Calculations with r2SCAN in VASP 6.6.1 give the volume per atom and minimum direct gap of the 12 crystals of space group Pm-3m collected in the table.

| crystal | volume per atom (Å³) | minimum direct gap (eV) |
|---|---|---|
| YAl3N4 | 10.3 | 2.2 |
| Na4Br3Cl | 25.2 | 5.2 |
| Ca3BiCl3 | 30.9 | 2.2 |
| Mg3PN | 14.2 | 2.2 |
| Ba3AsN | 31.7 | 0.2 |
| Rb3BrO | 33.1 | 0.8 |
| Cs3TeF | 40.0 | 2.8 |
| K3SF | 25.3 | 3.1 |
| K3BrO | 28.1 | 1.4 |
| Mg3ZnS4 | 17.2 | 0.9 |
| Li4Br3Cl | 19.4 | 6.3 |
| Mg3SbN | 16.3 | 1.3 |

Of all the crystals listed, Li4Br3Cl has the largest minimum direct gap (6.3 eV) and Ba3AsN the smallest (0.2 eV). The minimum direct gap and the volume per atom of these crystals do not appear to be related in any clear way. Dividing the table into the 3 crystals that contain chlorine and those that do not gives mean minimum direct gap values of 4.6 eV and 1.7 eV respectively.